## Crystals that contain magnesium: calculated minimum direct gaps

For 12 crystals that contain magnesium, the minimum direct gaps listed here were calculated with HSE06@PBE, using GPAW. Structural relaxation preceded these calculations and was done with PBE. The mean atomic mass in the table is not a result of the calculations but follows from the formula.

```
crystal                mean atomic mass (u)  minimum direct gap (eV)
Ca3MgF8 (Cmmm)                        24.71                     8.65
CaMgF4 (P4/mmm)                       23.40                     8.39
CsMgCl3 (P6_3/mmc)                    52.71                     6.46
Mg4HfGeO8 (P3m1)                      34.02                     5.07
KLaMgMoO6 (F-43m)                     39.43                     3.86
K2MgZrO4 (F-43m)                      32.22                     3.42
MgZn5O6 (R3)                          37.27                     2.87
Mg2CdO3 (I-4m2)                       34.84                     2.87
MgZn2TeS2 (Imm2)                      57.80                     2.04
MgCd3Se4 (Amm2)                       84.68                     1.69
CaMgGe (half-Heusler)                 45.67                     1.61
MgPbSeS (Pmm2)                        85.63                     0.78
```

Of the crystals listed, Ca3MgF8 has the largest minimum direct gap, 8.65 eV, and MgPbSeS the smallest, 0.78 eV. In general, a higher mean atomic mass goes with a smaller minimum direct gap, though not in every case. An exception appears with CsMgCl3 and Mg2CdO3. Although CsMgCl3 has the higher mean atomic mass (52.71 u against 34.84 u), its minimum direct gap of 6.46 eV is larger than the 2.87 eV of Mg2CdO3. MgZn2TeS2 and CaMgGe likewise run against the tendency, since MgZn2TeS2 combines a higher mean atomic mass (57.80 u versus 45.67 u for CaMgGe) with a minimum direct gap of 2.04 eV, which is larger than the 1.61 eV found for CaMgGe. On average, the minimum direct gap is 6.22 eV for the 3 crystals that contain calcium, against 3.23 eV for the rest.